The volume per atom and density of crystals that contain oxygen

For this report, the volume per atom and density of 11 crystals that contain oxygen were calculated with rigid-ion Morse using LAMMPS 22 Jul 2025, and the results are collected in the following table. It should be said that the mean atomic mass does not come from the calculations but simply from the formula of each crystal. Whether all of these crystals can be made is not something these calculations can show, and some of them are purely hypothetical.

```
crystal,structure,volume per atom (Å³),density (g/cm³),mean atomic mass (u)
Gd2O3,R-3c,15.32,7.856,72.5
Ba2SrZr2SnO9,P3m1,14.37,6.218,53.8
SrO,rock salt,17.03,5.053,51.8
TiSiSn2O8,Immm,10.64,5.740,36.8
SrCaZrTiO6,P4_2/m,12.70,4.745,36.3
BaMg3O4,Pm-3m,13.31,4.275,34.3
Mg2Ti3SnO10,Cm,11.97,4.084,29.4
MgGeO3,I4/mcm,9.77,4.928,29.0
MgGeO3,Cmcm,9.39,5.123,29.0
TiSi3O8,P-6m2,18.48,1.948,21.7
SiO2,I-4m2,21.85,1.522,20.0
```

The two ends of the range of density are Gd2O3, with the highest density of 7.856 g/cm³, and SiO2, with the lowest density of 1.522 g/cm³. Crystals with a higher mean atomic mass tend to have a higher density as well, although this is a general tendency and not a strict rule.

An example that breaks the trend is SrCaZrTiO6, whose mean atomic mass of 36.3 u is higher than the 29.0 u of MgGeO3 (Cmcm), but whose density of 4.745 g/cm³ is lower than the 5.123 g/cm³ of MgGeO3 (Cmcm). Since the atoms of SrCaZrTiO6 take up more room than those of MgGeO3 (Cmcm) (12.70 Å³ against 9.39 Å³), it ends up less dense despite its heavier atoms. Density being mean atomic mass over volume per atom, this difference in volume accounts for the result. A mean density of 3.070 g/cm³ is found for the 3 crystals that contain silicon, against 5.285 g/cm³ for all the others.